### Calculated Fermi velocity, linear thermal expansion coefficient at 300 K and Grüneisen parameter of crystals of space group F-43m

We look at 7 crystals of space group F-43m. The table gives their Fermi velocity, linear thermal expansion coefficient at 300 K and Grüneisen parameter. The values were calculated in Quantum ESPRESSO with PBEsol.

```
crystal  mean Fermi velocity (×10⁵ m/s)  linear thermal expansion at 300 K (×10⁻⁶/K)  Grüneisen parameter at 300 K
Na2LiPb                           5.460                                         39.9                         1.441
Li2AlPd                           8.567                                         16.9                         1.451
Li2AlPt                           8.673                                         14.3                         1.486
Li2AgGe                           9.506                                         22.6                         1.622
Li2AlAg                          10.019                                         21.0                         1.469
Li2AgPb                          10.182                                         23.4                         1.576
Li2AgSn                          10.279                                         21.2                         1.583
```

Of all the crystals, Li2AgSn has the highest Fermi velocity. It is 10.279 ×10⁵ m/s. At the other end stands Na2LiPb, with 5.460 ×10⁵ m/s. The Grüneisen parameter and the Fermi velocity mostly rise together. A crystal with a larger Grüneisen parameter usually has a higher Fermi velocity. The trend fails for Li2AgGe and Li2AgPb. Their Grüneisen parameter values are 1.622 and 1.576. Their Fermi velocity values are 9.506 ×10⁵ m/s and 10.182 ×10⁵ m/s. The Fermi velocity of Li2AgGe is lower, although its Grüneisen parameter is larger. The mean Fermi velocity is 9.997 ×10⁵ m/s for the 4 crystals that contain silver. For the others it is 7.567 ×10⁵ m/s. Consider Li2AgGe 9.506 ×10⁵ m/s, Li2AgSn 10.279 ×10⁵ m/s, Li2AgPb 10.182 ×10⁵ m/s. Only one element is replaced, each time by the next one down the group. The Fermi velocity neither rises nor falls all the way.